Here are the calculated volume per atom and density for 14 crystals that contain silicon, obtained with LDA in SIESTA 5.4.2.

| crystal | structure | volume per atom (Å³) | density (g/cm³) |
|---|---|---|---|
| WSiO4 | I4_1md | 9.23 | 8.277 |
| Mg2Ag4SiGeTe8 | C2 | 29.91 | 5.557 |
| SiPbP2 | R3m | 25.40 | 4.858 |
| AgSiB | P6_3/mmc | 13.49 | 6.021 |
| TiSiC2 | R3m | 11.46 | 3.622 |
| LiInSi | half-Heusler | 19.40 | 4.276 |
| WSiGe2O8 | Immm | 9.51 | 7.060 |
| TiSi2 | Fddd | 13.55 | 4.250 |
| IrSi | Pnma | 13.85 | 13.211 |
| SiC3 | Fmm2 | 8.33 | 3.196 |
| PtSi | CsCl type | 14.02 | 13.217 |
| Si7Pb | I-42m | 21.77 | 3.850 |
| CoPt3Si4 | P2_1/m | 13.82 | 11.366 |
| Si3Sn3P8 | Pm | 22.67 | 3.600 |

The volume per atom is largest for Mg2Ag4SiGeTe8 (29.91 Å³) and smallest for SiC3 (8.33 Å³). The density does not follow the volume per atom in any clear way in this set. The relation used here: density equals mean atomic mass divided by volume per atom. With the mass in u and the volume in Å³, a factor of 1.6605 converts the result to g/cm³. TiSi2 and CoPt3Si4 show that a similar volume per atom need not mean a similar density: 13.55 Å³ and 13.82 Å³, but 4.250 g/cm³ and 11.366 g/cm³.